# Table of band gaps for crystals of space group C2/m that contain gallium

For 7 crystals of space group C2/m that contain gallium, we calculated the band gaps with r2SCAN+rVV10 in VASP, and the results are collected below. For the structures, we used geometries relaxed with PBEsol. The mean atomic mass was worked out from the formula of each crystal, not from the calculations.

| crystal | band gap (eV) | mean atomic mass (u) |
|---|---|---|
| Li2AlGaO4 | 5.6 | 21.82 |
| Al2Ga2GeO8 | 3.6 | 30.31 |
| KNaGa2O4 | 3.7 | 33.19 |
| Ga2O3 | 2.9 | 37.49 |
| Y6ScGaN8 | 0.7 | 47.51 |
| SrAl2Ga2 | 0.0 | 56.21 |
| BaAl2Ga2 | 0.0 | 66.15 |

Taking only the 4 crystals that contain oxygen, the mean band gap is 4.0 eV. For the others it is 0.2 eV. A larger band gap tends to go with a lower mean atomic mass, although not in every case. One exception is KNaGa2O4 against Al2Ga2GeO8: KNaGa2O4 has the larger band gap (3.7 eV against 3.6 eV), yet its mean atomic mass is higher, at 33.19 u compared with 30.31 u.